## Results for point defects in crystals that contain sulfur: density of states near the Fermi level, distance to the site's neighbours and change in volume per atom

For 14 point defects in crystals that contain sulfur, the density of states near the Fermi level, distance to the site's neighbours and change in volume per atom were calculated with PBEsol using the unnamed plane-wave code, and the table gives the results.

| crystal | crystal structure | defect | DOS within 0.4 eV of the Fermi level (states/eV per atom) | mean distance to neighbours (Å) | change in volume (%) |
|---|---|---|---|---|---|
| Cu3AsS4 | I-42m | Sb-doped, cell of 32 atoms | 0.3 | 2.5456 | 2.38 |
| Y2CS | R-3m | P-doped, cell of 28 atoms | 0.1 | 2.6863 | 2.31 |
| NbS | NiAs type | Sb-doped, cell of 48 atoms | 0.6 | 2.6364 | 1.73 |
| Cd3SeS2 | P-3m1 | 5.56% Bi | 0.2 | 2.9214 | 1.66 |
| Co5NiS8 | F-43m | Au-doped, cell of 56 atoms | 0.6 | 2.3293 | 1.51 |
| Ti3SeS2 | Cm | Zr-doped, cell of 36 atoms | 0.3 | 2.5581 | 1.31 |
| TiS | NiAs type | 4.17% Se | 0.6 | 2.5137 | 0.64 |
| La2SeS | P4/mmm | P-doped, cell of 32 atoms | 0.6 | 2.9469 | 0.56 |
| Cr2FeS4 | spinel | Ti-doped, cell of 28 atoms | 0.6 | 2.4226 | 0.03 |
| Re3SnTe4S4 | R3m | P-doped, cell of 48 atoms | 0.4 | 2.3778 | 0.02 |
| CoS | NiAs type | Fe-doped, cell of 36 atoms | 0.8 | 2.3317 | -0.13 |
| Pt2TeSe2S | Cm | P-doped, cell of 36 atoms | 0.3 | 2.4200 | -0.72 |
| Cu2GeS3 | Imm2 | Si-doped, cell of 30 atoms | 0.1 | 2.1787 | -0.91 |
| MnCu2SnS4 | I-42m | Ni-doped, cell of 32 atoms | 0.3 | 2.1945 | -0.95 |

In most pairs, the crystal with the larger distance to the site's neighbours also has the larger change in volume per atom. The tendency fails for P-doped La2SeS and Sb-doped Cu3AsS4. Although P-doped La2SeS has the larger distance to the site's neighbours, 2.9469 Å against 2.5456 Å, its change in volume per atom of 0.56 % is smaller than the 2.38 % of Sb-doped Cu3AsS4.